Computed ionisation energy, electron affinity and minimum direct gap, films that contain oxygen

This table holds the ionisation energy, electron affinity and minimum direct gap of 15 films that contain oxygen, calculated with LDA in SIESTA 5.4.2. The structures were relaxed beforehand with PBE, not with the method used here.

| crystal | crystal structure | film | ionisation energy (eV) | electron affinity (eV) | minimum direct gap (eV) |
|---|---|---|---|---|---|
| HfWO4(100) | P-1 | 5.0 Å | 3.6 | 3.24 | 0.355 |
| YZnAsO(100) | P4/nmm | 5.9 Å | 3.6 | 3.12 | 0.456 |
| MgGaInO4(11-20) | R3m | 8.5 Å | 6.2 | 4.66 | 1.549 |
| AlInO3(100) | C2/m | 12.8 Å | 7.0 | 4.76 | 2.271 |
| HfCdO3(001) | C2/m | 21.2 Å | 6.5 | 4.13 | 2.394 |
| Si2N2O(010) | Cmc2_1 | 8.3 Å | 6.8 | 3.99 | 2.893 |
| ScAsO4(110) | I4_1/amd | 4.8 Å | 8.0 | 5.04 | 2.982 |
| ZnBeO2(110) | I-42d | 6.1 Å | 6.7 | 3.95 | 3.020 |
| Y2Al2SO5(11-20) | – | 11 Å, S at the surface | 7.4 | 4.35 | 3.110 |
| YNbO4(001) | P2/c | 10.6 Å | 7.4 | 3.97 | 3.442 |
| MgCO3(110) | Pnma | 7.0 Å | 6.5 | 2.99 | 3.565 |
| ZrO2(100) | Pca2_1 | 5.3 Å | 7.5 | 3.88 | 3.588 |
| ScAlO3(11-20) | R3c | 7.7 Å | 6.9 | 3.28 | 3.597 |
| HfGeO4(001) | I4_1/a | 10.6 Å | 7.8 | 4.32 | 3.644 |
| YTaO4(010) | P2/c | 16.6 Å | 7.7 | 3.75 | 4.127 |

The minimum direct gap ranges from 0.355 eV for HfWO4(100) to 4.127 eV for YTaO4(010). On the whole, the minimum direct gap is larger where the ionisation energy is higher. One pair that does not fit is ScAsO4(110) (ionisation energy 8.0 eV, minimum direct gap 2.982 eV) and ScAlO3(11-20) (ionisation energy 6.9 eV, minimum direct gap 3.597 eV). The ionisation energy of ScAsO4(110) is higher, and still its minimum direct gap is smaller.